The densities of states near the Fermi level in this table belong to 11 crystals of three elements and result from calculations with r2SCAN in VASP. All calculations use geometries relaxed beforehand with PBE. The mean atomic mass is not a result of the calculations. It follows directly from the formula.

```
crystal,DOS within 0.2 eV of the Fermi level (states/eV per atom),mean atomic mass (u)
Ta6GaSn (P-6m2),1.061,159.3
TaSbC2 (P3m1),0.422,81.7
Co3PdSi4 (R3),0.420,49.4
Ti2CrN3 (P-3m1),0.408,31.6
CoPdB2 (I-4m2),0.281,46.7
VWN2 (P6_3/mmc),0.261,65.7
Co2PdSi6 (P-3m1),0.239,43.6
MnPtO4 (Cmmm),0.198,52.3
AlSb3As4 (Pmm2),0.155,86.5
WSiGe (Cmmm),0.132,94.9
Zr4TiC5 (C2/m),0.132,47.3
```

In this table the density of states near the Fermi level does not follow the mean atomic mass in any clear way.